Calculated shear modulus and elastic constant C33 of crystals that contain sulfur

The table below gives the shear modulus and elastic constant C33 of 9 crystals that contain sulfur. All values were calculated with r2SCAN+D3(BJ) in GPAW.

```
crystal	structure	shear modulus (GPa)	C33 (GPa)
PtS2	CdI2 type	37.9	25.03
TaS2	CdI2 type	34.7	51.08
Zn4TeS3	P3m1	32.5	143.02
ZrS2	CdI2 type	26.7	40.55
HfTiS4	P3m1	24.9	41.06
ZnHgS2	P6_3mc	22.3	130.29
Cd2SeS	P-4m2	15.5	69.17
ZnCd2Te2S	P3m1	14.0	93.89
HS	P4_12_12	4.1	16.91
```

We see no clear connection between the elastic constant C33 and the shear modulus of these crystals. The highest shear modulus in the table belongs to PtS2, at 37.9 GPa. The lowest belongs to HS, at 4.1 GPa.